# Point defects in crystals that contain titanium: density of states near the Fermi level and distance to the site's neighbours

We start from a table of 16 point defects in crystals that contain titanium. For each one it gives the density of states near the Fermi level and distance to the site's neighbours, as calculated with r2SCAN in VASP.

| crystal | crystal structure | defect | DOS within 0.4 eV of the Fermi level (states/eV per atom) | mean distance to neighbours (Å) |
|---|---|---|---|---|
| TiB2 | P6/mmm | Zr-doped, cell of 54 atoms | 0.131 | 2.43 |
| Hf4TiC5 | R-3m | 20% B | 0.173 | 2.36 |
| TiRu | CsCl type | 6.25% Zn | 0.252 | 2.69 |
| HfTi2CN2 | I4/mmm | Se-doped, cell of 30 atoms | 0.354 | 2.47 |
| HfTiN2 | P4/nmm | 6.25% C | 0.359 | 2.21 |
| Zr2TiN3 | P2/m | 12.5% Nb | 0.387 | 2.24 |
| TiN | rock salt | 6.25% Sc | 0.390 | 2.16 |
| ZrTiN2 | R-3m | Mo-doped, cell of 28 atoms | 0.401 | 2.24 |
| TiSiGe | Imm2 | 20% Al | 0.508 | 2.77 |
| Ti3TaSi4 | Pmmm | 16.7% Zr | 0.525 | 2.88 |
| Ti2Cu | I4/mmm | 20% Ni | 0.667 | 2.75 |
| Ti5Si3 | P6_3/mcm | 10% Nb | 0.700 | 3.00 |
| TiNb2Mo5 | Cm | 20% Ta, −2.4% biaxial strain in the (001) plane | 0.756 | 2.95 |
| Ti7Nb3Si6 | P-62m | 14.3% Ta | 0.765 | 2.64 |
| Ti3Au | Pm-3n | In-doped, cell of 32 atoms | 0.977 | 2.90 |
| TiCo2 | cubic Laves | 12.5% Zr | 1.306 | 2.82 |

Crystals with a higher density of states near the Fermi level mostly have a larger distance to the site's neighbours as well. Not every pair follows this. Although TiN with 6.25% Sc has a higher density of states near the Fermi level than Zr-doped TiB2 (0.390 states/eV per atom against 0.131 states/eV per atom), its distance to the site's neighbours is smaller (2.16 Å against 2.43 Å). Another exception is found when we compare Mo-doped ZrTiN2 with TiRu with 6.25% Zn. The density of states near the Fermi level of Mo-doped ZrTiN2 is higher, 0.401 states/eV per atom against 0.252 states/eV per atom, but its distance to the site's neighbours is smaller: 2.24 Å for Mo-doped ZrTiN2 and 2.69 Å for TiRu with 6.25% Zn. If we separate the 3 crystals that contain hafnium from the rest, the mean density of states near the Fermi level is 0.295 states/eV per atom for the first group and 0.597 states/eV per atom for the second. In this set, no crystal has a density of states near the Fermi level above that of TiCo2 with 12.5% Zr (1.306 states/eV per atom), and none has one below that of Zr-doped TiB2 (0.131 states/eV per atom).